# Point defects in crystals that contain tungsten compared by outward shift of the neighbours and maximum shift of a host atom

The table lists the outward shift of the neighbours and maximum shift of a host atom of 11 point defects in crystals that contain tungsten, calculated with rev-vdW-DF2 in VASP 6.6.1.

```
crystal     crystal structure                                            defect  mean outward shift of neighbours (Å)  max. shift of a host atom (Å)
WMoSe3S                  P3m1                       W vacancy, cell of 23 atoms                                 −0.04                          0.050
W2SeS3                   P3m1                      Se vacancy, cell of 23 atoms                                 −0.07                          0.084
WMoTe2S2                P-6m2                      Mo vacancy, cell of 23 atoms                                 −0.08                          0.087
WS2                  P6_3/mmc                 W-on-S antisite, cell of 24 atoms                                 −0.07                          0.089
W3MoTe3Se5               P3m1        W vacancy (next to 6 Te), cell of 35 atoms                                 −0.08                          0.103
W3MoTe4S4                P3m1        Te vacancy (site 3 of 4), cell of 35 atoms                                 −0.09                          0.106
HfWTe2S2                P-6m2                Te-on-S antisite, cell of 24 atoms                                  0.12                          0.144
WMoSe4                  P-6m2               Se-on-Mo antisite, cell of 24 atoms                                  0.10                          0.175
WMo3Te2Se6               P3m1  W-on-Se antisite (site 2 of 6), cell of 36 atoms                                 −0.16                          0.177
TaWTe4                  P-6m2       Te vacancy (next to 3 Ta), cell of 23 atoms                                 −0.22                          0.276
WMo3Te5Se3               P3m1        Se vacancy (site 3 of 3), cell of 35 atoms                                  0.23                          0.376
```

Of all entries, the Se vacancy in WMo3Te5Se3 has the largest maximum shift of a host atom, at 0.376 Å, while the W vacancy in WMoSe3S has the smallest, at 0.050 Å. These data show no clear trend of outward shift of the neighbours with maximum shift of a host atom.